Formation energy and density of states near the Fermi level were calculated for 18 crystals that contain silicon with PBE in GPAW and are collected below. The mean atomic mass needs no calculation and is given from the formula. Calculations like these say nothing about whether each crystal can actually be made. Some of them exist only on paper.

```
crystal                formation energy (eV/atom)  mean atomic mass (u)  DOS within 0.2 eV of the Fermi level (states/eV per atom)
Ti2SiC (P2_1/m)                           −0.7187                    34                                                       0.52
Nb2SiN3 (P-3m1)                           −0.6742                    43                                                       0.43
PdPtIr2Si4 (Pm)                           −0.6641                   100                                                       0.15
ZrTi2MoSi4 (Pm)                           −0.6449                    49                                                       0.57
PdPt3Si4 (Pm)                             −0.6186                   100                                                       0.24
Hf2TiNiSi4 (Pm)                           −0.5631                    72                                                       0.53
HfCoSi (half-Heusler)                     −0.5587                    89                                                       1.38
CoPd5Si2Ge (Amm2)                         −0.5243                    80                                                       0.46
BaNi2SiGe (I4mm)                          −0.4777                    71                                                       0.58
Co2NiSi6 (Immm)                           −0.4504                    38                                                       0.25
NbReSi4 (C2/m)                            −0.4267                    65                                                       0.19
ZrNb3Si4 (Pmm2)                           −0.3880                    60                                                       0.51
Co2PdSi6 (Immm)                           −0.3812                    44                                                       0.27
TaW2Si6 (C222)                            −0.3318                    80                                                       0.26
Ir6Si2Ge (P-62m)                          −0.1467                   142                                                       0.87
CoCuSiGe (Pmn2_1)                         −0.1324                    56                                                       0.37
SiPb3Se (P3m1)                             0.0230                   146                                                       0.36
VSi2B (R3m)                                0.1281                    29                                                       0.45
```

No clear relation between density of states near the Fermi level and formation energy in this table.